### Calculated Fermi velocity, Debye temperature and longitudinal speed of sound of crystals that contain zinc

Below are the Fermi velocity, Debye temperature and longitudinal speed of sound of 6 crystals that contain zinc. They were calculated, not measured. The method was PBEsol, and the program was VASP 6.6.1.

```json
[
  {"crystal": "ZnRh", "structure": "CsCl type", "mean Fermi velocity (×10⁵ m/s)": 4.663, "elastic Debye temperature (K)": 395, "longitudinal speed of sound (km/s)": 5.4},
  {"crystal": "ZnIr", "structure": "CsCl type", "mean Fermi velocity (×10⁵ m/s)": 4.635, "elastic Debye temperature (K)": 331, "longitudinal speed of sound (km/s)": 4.7},
  {"crystal": "HfZn2Ga", "structure": "P4/mmm", "mean Fermi velocity (×10⁵ m/s)": 7.236, "elastic Debye temperature (K)": 361, "longitudinal speed of sound (km/s)": 4.7},
  {"crystal": "ZnAlPd", "structure": "half-Heusler", "mean Fermi velocity (×10⁵ m/s)": 10.314, "elastic Debye temperature (K)": 187, "longitudinal speed of sound (km/s)": 4.5},
  {"crystal": "HfZn2Ge", "structure": "P4/mmm", "mean Fermi velocity (×10⁵ m/s)": 7.241, "elastic Debye temperature (K)": 323, "longitudinal speed of sound (km/s)": 4.4},
  {"crystal": "ZnGaAu", "structure": "half-Heusler", "mean Fermi velocity (×10⁵ m/s)": 12.099, "elastic Debye temperature (K)": 137, "longitudinal speed of sound (km/s)": 3.3}
]
```

Crystals with a higher Debye temperature mostly have a higher longitudinal speed of sound as well. HfZn2Ge does not fit this pattern when set beside ZnAlPd. Its Debye temperature is higher, 323 K against 187 K. Its longitudinal speed of sound is lower, 4.4 km/s against 4.5 km/s. The Debye temperature ranges from 137 K for ZnGaAu to 395 K for ZnRh.